## Crystals that contain tellurium: formation energy, mean nearest-neighbour distance and density

For 8 crystals that contain tellurium, we calculated the formation energy, mean nearest-neighbour distance and density with MACE-MPA-0 in MACE 0.3.16, and the results are listed in the table.

| crystal | structure | formation energy (eV/atom) | mean nearest-neighbour distance (Å) | density (g/cm³) |
|---|---|---|---|---|
| Zr6VTe2 | P-62m | -0.45 | 2.8418 | 7.3 |
| Mn3NiTe4 | C2/m | -0.14 | 2.7734 | 6.9 |
| CuTe | P6_3/mmc | -0.04 | 2.5634 | 6.2 |
| Zn2Cd2HgTe5 | Cm | -0.42 | 2.7554 | 5.9 |
| KDyTe2 | R-3m | -1.43 | 3.2212 | 5.2 |
| In4TeSeS2 | Fmm2 | -0.40 | 2.8016 | 5.1 |
| GeTe4C | Cc | 0.45 | 2.3775 | 5.0 |
| Ca2TeSe | R3m | -1.61 | 2.9348 | 2.9 |

Of all the crystals listed, KDyTe2 has the largest mean nearest-neighbour distance (3.2212 Å) and GeTe4C the smallest (2.3775 Å). In most cases, going to a crystal with a larger mean nearest-neighbour distance brings a lower formation energy. The tendency does not hold everywhere. Take Mn3NiTe4 and Zn2Cd2HgTe5: Mn3NiTe4 has the larger mean nearest-neighbour distance, 2.7734 Å against 2.7554 Å, but its formation energy of -0.14 eV/atom is higher than the -0.42 eV/atom of Zn2Cd2HgTe5.